Computed mean nearest-neighbour distance and density of states near the Fermi level for crystals that contain germanium

For 8 crystals that contain germanium, the table lists the mean nearest-neighbour distance and density of states near the Fermi level as computed with LDA. I ran all calculations in CP2K.

```
crystal,mean nearest-neighbour distance (Å),DOS within 0.2 eV of the Fermi level (states/eV per atom)
GeSn (Imm2),2.57,0.067
TiSiGe (Fdd2),2.55,0.355
Ge5Sn3 (P-43m),2.52,0.048
GeS2 (P6_3/mmc),2.48,0.375
Si2Ge3Sn2C (R3m),2.33,0.147
Ni4Si3Ge (Amm2),2.30,0.276
SiGe2C (P3m1),2.08,0.140
MgGeSn2N4 (I-4),1.98,0.117
```

I find the largest mean nearest-neighbour distance for GeSn and the smallest for MgGeSn2N4, at 2.57 Å and 1.98 Å respectively. I find no clear relation between the density of states near the Fermi level and the mean nearest-neighbour distance in this set.